The table below lists the band gaps of 6 crystals that contain oxygen, calculated with TPSS in VASP. Structural relaxation was done beforehand, with PBEsol. The mean atomic mass is determined by the formula and does not depend on the calculations.

| crystal | mean atomic mass (u) | band gap (eV) |
|---|---|---|
| ZrHfPb2O6 (I4mm) | 78.0 | 2.22 |
| HfSnO4 (Pnc2) | 60.2 | 3.22 |
| HfTi2VO8 (Cmmm) | 37.8 | 0.00 |
| TaSbO5 (I4mm) | 54.7 | 2.04 |
| HfO2 (P2_1/c) | 70.2 | 4.13 |
| TaNb2VO10 (Pm) | 41.3 | 1.81 |

- On the whole, the mean atomic mass is higher where the band gap is larger.
- The trend does not hold everywhere. Compare HfSnO4 and ZrHfPb2O6, with a band gap of 3.22 eV and 2.22 eV respectively. Although HfSnO4 has the larger band gap, its mean atomic mass of 60.2 u is lower than the 78.0 u found for ZrHfPb2O6.
- Of the crystals in the table, HfO2 has the largest band gap (4.13 eV) and HfTi2VO8 the smallest band gap (0.00 eV).